The Fermi velocity and density of states near the Fermi level of 13 crystals that contain cobalt were calculated with LDA, using FLEUR, and are given in the table. Relaxation of the structures was done earlier, with PBEsol. The mean atomic mass column comes from the formula, not from the calculations.

| crystal | mean Fermi velocity (×10⁵ m/s) | mean atomic mass (u) | DOS within 0.2 eV of the Fermi level (states/eV per atom) |
|---|---|---|---|
| AlFeCo2 (Heusler) | 4.8 | 50.2 | 0.38 |
| Co2BiP (P-6m2) | 4.5 | 89.5 | 0.47 |
| CoSi (NiAs type) | 5.5 | 43.5 | 0.49 |
| CoSi (zinc blende) | 5.9 | 43.5 | 0.49 |
| Co2AsP (P-6m2) | 4.9 | 55.9 | 0.59 |
| Co2SbP (P-6m2) | 4.5 | 67.7 | 0.66 |
| CoRuSiGe (P4mm) | 2.4 | 65.2 | 0.71 |
| CoMo (Pmma) | 3.9 | 77.4 | 0.89 |
| CoSe (NiAs type) | 3.6 | 69.0 | 0.94 |
| CoPt (WC type) | 3.6 | 127.0 | 1.02 |
| AlCo2Mo (P4/mmm) | 2.5 | 60.2 | 1.12 |
| CoSe (rock salt) | 4.0 | 69.0 | 1.24 |
| MnCoNi2 (P2/m) | 2.2 | 57.8 | 1.62 |

A higher density of states near the Fermi level generally goes with a lower Fermi velocity here, though not in every case. One exception: the density of states near the Fermi level of CoSe (rock salt) is higher than that of CoRuSiGe, 1.24 states/eV per atom against 0.71 states/eV per atom, yet its Fermi velocity, 4.0 ×10⁵ m/s, is higher than 2.4 ×10⁵ m/s. The highest Fermi velocity belongs to CoSi (zinc blende) (5.9 ×10⁵ m/s), the lowest Fermi velocity to MnCoNi2 (2.2 ×10⁵ m/s).